Calculated volume per atom and density of states near the Fermi level of crystals of space group R32

Here we look at 6 crystals of space group R32. Their volume per atom and density of states near the Fermi level, given in the table, come from calculations with AM05 carried out in SIESTA. Unlike the other columns, the mean atomic mass needs no calculation of this kind, since it follows from the formula.

| crystal | volume per atom (Å³) | DOS within 0.2 eV of the Fermi level (states/eV per atom) | mean atomic mass (u) |
|---|---|---|---|
| LiCuRu2O6 | 9.865 | 0.661 | 36.9 |
| LiCuOs2O6 | 9.995 | 0.616 | 54.7 |
| Cu5Sn | 12.890 | 0.273 | 72.7 |
| Ag5Sn | 17.595 | 0.264 | 109.7 |
| Ta5Mo3 | 17.040 | 1.058 | 149.1 |
| Au5Sn | 17.775 | 0.266 | 183.9 |

Of all the crystals in the table, Au5Sn has the largest volume per atom, 17.775 Å³, and LiCuRu2O6 the smallest, 9.865 Å³. As a rule, though not without exceptions, a higher mean atomic mass goes together with a larger volume per atom in this table. A case that runs against it is Ta5Mo3, whose mean atomic mass of 149.1 u exceeds the 109.7 u of Ag5Sn, while its volume per atom of 17.040 Å³ is smaller than the value for Ag5Sn, 17.595 Å³. For the 3 crystals that contain copper, the volume per atom averages 10.917 Å³, whereas the remaining crystals have a mean of 17.470 Å³.